**Calculated effective hole mass, minimum direct gap, volume per atom and effective electron mass of crystals that contain gallium**

The table below lists the effective hole mass, minimum direct gap, volume per atom and effective electron mass of 11 crystals that contain gallium. All values were calculated with PBEsol in VASP 6.6.1.

```
crystal     structure  hole mass (mₑ)  minimum direct gap (eV)  volume per atom (Å³)  electron mass (mₑ)
Ga6SbAsP4          Cm            0.15                     0.74                  21.7                0.09
AlGa2In3P6         Cm            0.20                     0.94                  22.7                0.11
Al4GaAs5           Cm            0.20                     1.56                  22.9                0.09
Al4Ga2As5P       P3m1            0.21                     0.99                  22.4                0.10
GaInCu2S4         I-4            0.23                     0.43                  19.5                0.08
Sc3GaN4            Pm            0.39                     1.39                  12.7                0.58
AlGaAg2S4         I-4            0.52                     1.39                  20.8                0.18
GaInS3            R32            0.62                     0.60                  19.9                0.07
Al4GaB7N12       P3m1            0.72                     2.73                   7.8                0.44
GaCu2BS4          I-4            0.82                     1.83                  15.9                0.27
Y2AlGaN4           Cm            3.25                     1.37                  14.3                0.20
```

There is a general tendency for the minimum direct gap to be larger where the effective electron mass is larger. The trend does not hold for Y2AlGaN4 and Al4GaAs5. Although the effective electron mass of Y2AlGaN4 is larger (0.20 mₑ compared with 0.09 mₑ), its minimum direct gap of 1.37 eV is smaller than the 1.56 eV of Al4GaAs5. Of the crystals in the table, 3 contain nitrogen. Their mean effective electron mass is 0.41 mₑ, whereas the remaining crystals have a mean of 0.12 mₑ.